This table covers 20 crystals that contain tantalum. Its columns hold the density of states near the Fermi level and density, which we obtain from r2SCAN calculations in GPAW.

| crystal | DOS within 0.2 eV of the Fermi level (states/eV per atom) | density (g/cm³) |
|---|---|---|
| Ta2NbCN2 (Pm) | 0.209 | 11.7 |
| TaAl (CsCl type) | 0.905 | 10.4 |
| Ta2WSi6 (C222) | 0.252 | 9.3 |
| Zr2TaNbN4 (Pmm2) | 0.307 | 9.5 |
| TaCo3Ru3Mo (P4mm) | 0.780 | 12.1 |
| Ta2Nb4C3 (P-3m1) | 0.250 | 10.1 |
| TaNbVC2 (R3m) | 0.365 | 9.7 |
| Ta3W5 (Pmmm) | 0.518 | 18.3 |
| TaMo (CsCl type) | 0.619 | 13.8 |
| TaWMo2N2 (P4mm) | 0.354 | 13.3 |
| TiTaSi2Ge2 (C2) | 0.279 | 7.9 |
| Ta2AsP (Imm2) | 0.123 | 11.7 |
| TaWSi2 (Pmc2_1) | 0.541 | 11.9 |
| TaNb2C3 (Cm) | 0.777 | 9.6 |
| TaAl (P3m1) | 0.660 | 10.0 |
| TaSiC2 (P-4m2) | 0.503 | 7.8 |
| TaWO4 (I-4m2) | 0.219 | 10.6 |
| TiTaSi2Ge2 (F222) | 0.271 | 7.9 |
| Ta2NbWC4 (P-6m2) | 0.621 | 12.7 |
| Ta2Se5 (Cmmm) | 0.571 | 6.3 |

The density of states near the Fermi level does not follow the density in any clear way across these crystals. Compare TaAl (CsCl type) and TaWO4. Their density nearly matches (10.4 g/cm³, 10.6 g/cm³), while the density of states near the Fermi level clearly differs (0.905 states/eV per atom, 0.219 states/eV per atom). Of all entries, TaAl (CsCl type) shows the highest density of states near the Fermi level (0.905 states/eV per atom), while Ta2AsP shows the lowest density of states near the Fermi level (0.123 states/eV per atom).